Volume per atom and formation energy computed for crystals of space group Immm

The table lists the volume per atom and formation energy of 12 crystals of space group Immm, as calculated with PBEsol in VASP 6.6.1.

\begin{tabular}{lrr}
\hline
crystal & volume per atom (Å³) & formation energy (eV/atom) \\
\hline
Nb3RuO8 & 11.3 & -2.362 \\
Mg3Zn2O5 & 9.5 & -2.250 \\
Mg3Cd2O5 & 10.9 & -2.066 \\
Mg3Hg2O5 & 11.6 & -1.721 \\
TiNb4N5 & 10.3 & -1.382 \\
Hf2Nb2WN5 & 10.7 & -1.281 \\
TaW3Si8 & 13.6 & -0.460 \\
Ta3Mo2C5 & 10.7 & -0.367 \\
TiTaGe2 & 16.0 & -0.358 \\
Cd3Te2Se & 25.5 & -0.317 \\
Ge2PbSe3 & 23.9 & -0.303 \\
Au3Ir2 & 15.8 & 0.434 \\
\hline
\end{tabular}

Crystals with a higher formation energy tend to have a larger volume per atom as well. TiNb4N5 does not follow this tendency. Compared with Nb3RuO8, it has the higher formation energy (-1.382 eV/atom against -2.362 eV/atom), but the smaller volume per atom (10.3 Å³ against 11.3 Å³). The 4 crystals that contain oxygen have a mean volume per atom of 10.8 Å³, the others one of 15.8 Å³. Among the crystals listed, the volume per atom is largest for Cd3Te2Se at 25.5 Å³ and smallest for Mg3Zn2O5 at 9.5 Å³.